Table of formation energy, volume per atom and density for crystals that contain oxygen

For 14 crystals that contain oxygen, formation energy, volume per atom and density were calculated with SevenNet-0 using SevenNet 0.13.0. The results are listed below. The mean atomic mass column is derived from the formula and was not calculated.

| crystal | structure | formation energy (eV/atom) | volume per atom (Å³) | mean atomic mass (u) | density (g/cm³) |
|---|---|---|---|---|---|
| AlRuBi2O6 | R3 | -1.50 | 12.2 | 64.2 | 8.7 |
| PbSO3 | P2_1/m | -1.34 | 15.5 | 57.5 | 6.1 |
| AlBiO3 | R-3 | -2.09 | 15.2 | 56.8 | 6.2 |
| CaZr2PbO6 | Pmm2 | -2.81 | 14.9 | 52.6 | 5.8 |
| TiTa2NbO8 | C2/m | -2.72 | 11.8 | 52.6 | 7.4 |
| LiZr2BiO6 | P4/mmm | -2.41 | 14.2 | 49.4 | 5.8 |
| Sr2ZrRuO6 | P4/mbm | -2.53 | 13.5 | 46.4 | 5.7 |
| KYCu2O4 | Amm2 | -1.53 | 13.8 | 39.9 | 4.8 |
| MgZn3O4 | R3m | -1.76 | 12.4 | 35.6 | 4.8 |
| LaSc2AlO6 | P4/mmm | -2.56 | 13.5 | 35.2 | 4.3 |
| ZrTi3O8 | P2/m | -3.10 | 11.3 | 30.2 | 4.4 |
| CuSiO3 | Imm2 | -1.69 | 8.9 | 27.9 | 5.2 |
| SiGeO4 | Pmma | -2.18 | 19.1 | 27.5 | 2.4 |
| Na4SiO4 | P-1 | -2.11 | 13.2 | 20.4 | 2.6 |

Of all entries, PbSO3 shows the highest formation energy and ZrTi3O8 the lowest: -1.34 eV/atom against -3.10 eV/atom. No clear link between formation energy and mean atomic mass appears in these data. For AlBiO3 and Na4SiO4, formation energy is nearly equal at -2.09 eV/atom and -2.11 eV/atom, while mean atomic mass differs clearly, 56.8 u against 20.4 u. Averaged over the 4 crystals that contain zirconium, formation energy is -2.71 eV/atom. Over the other crystals it is -1.95 eV/atom.